The table below lists the formation energy and net spin moment per atom of 13 crystals that contain manganese. All values were calculated with PBEsol in GPAW.

| crystal | structure | formation energy (eV/atom) | net moment per atom (μB) |
|---|---|---|---|
| MnZnCd2Te4 | Cm | -0.248 | 0.625 |
| CsMn2P2 | I4/mmm | -0.506 | 0.701 |
| LaMnCu2 | P4/mmm | 0.158 | 0.976 |
| Mn2CoAuGe2 | P-6m2 | 0.067 | 1.058 |
| MnFe2Co5Pd4 | Pmm2 | 0.011 | 1.565 |
| MnCo2Ni | P4/mmm | 0.023 | 0.884 |
| HfTiNb4Mn2P4 | Pm | -0.897 | 0.294 |
| MnCoSb | I-4m2 | -0.029 | 0.000 |
| Mn3GaCo3Si | P4mm | -0.182 | 1.038 |
| MnPbAsF | P4/nmm | -0.866 | 0.000 |
| MnFePt | P3m1 | 0.101 | 2.087 |
| MnGa2Cu | P4/mmm | -0.087 | 0.586 |
| SrMnNiAs2 | I-4m2 | -0.612 | 0.579 |

The formation energy and the net spin moment per atom mostly rise together in this table. The tendency does not hold for MnCoSb and CsMn2P2. Although the formation energy is higher for MnCoSb, at -0.029 eV/atom compared with -0.506 eV/atom, its net spin moment per atom of 0.000 μB is smaller than the 0.701 μB of CsMn2P2.